**Mean nearest-neighbour distance, longitudinal speed of sound and Debye temperature in crystals of three elements, calculated values**

This entry gives mean nearest-neighbour distance, longitudinal speed of sound and Debye temperature for 12 crystals of three elements. The values come from HSE06 calculations in the unnamed code. The mean atomic mass is not a calculated result. It follows from the formula.

| crystal | mean nearest-neighbour distance (Å) | longitudinal speed of sound (km/s) | mean atomic mass (u) | elastic Debye temperature (K) |
|---|---|---|---|---|
| Lu4SeS3 (Pm-3m) | 2.7210 | 4.1 | 109 | 254.60 |
| Y3InN (Pm-3m) | 2.5998 | 5.6 | 79 | 406.36 |
| TaAgO3 (cubic perovskite) | 2.1426 | 6.4 | 67 | 490.91 |
| MgCd3S4 (P-43m) | 2.4920 | 4.5 | 61 | 248.71 |
| CeSnO4 (R-3m) | 2.2262 | 6.4 | 54 | 435.29 |
| BaGeO3 (cubic perovskite) | 2.1125 | 6.9 | 52 | 600.86 |
| MgCdS2 (P-4m2) | 2.4783 | 5.0 | 50 | 277.05 |
| BaSiO3 (cubic perovskite) | 2.0436 | 7.8 | 43 | 690.69 |
| Sc2InN3 (I4/mmm) | 2.2268 | 8.2 | 41 | 712.84 |
| Mg3CdS4 (P-43m) | 2.4651 | 5.6 | 39 | 316.88 |
| SrTiO3 (R3m) | 2.0514 | 6.8 | 37 | 528.53 |
| Sc2AlN3 (I4/mmm) | 2.0833 | 10.4 | 26 | 965.37 |

There is a tendency here. Crystals with a higher longitudinal speed of sound usually have a higher Debye temperature. Compare MgCd3S4 with Lu4SeS3. MgCd3S4 has the higher longitudinal speed of sound (4.5 km/s against 4.1 km/s), but its Debye temperature is lower (248.71 K against 254.60 K). Debye temperature ranges from 248.71 K for MgCd3S4 to 965.37 K for Sc2AlN3.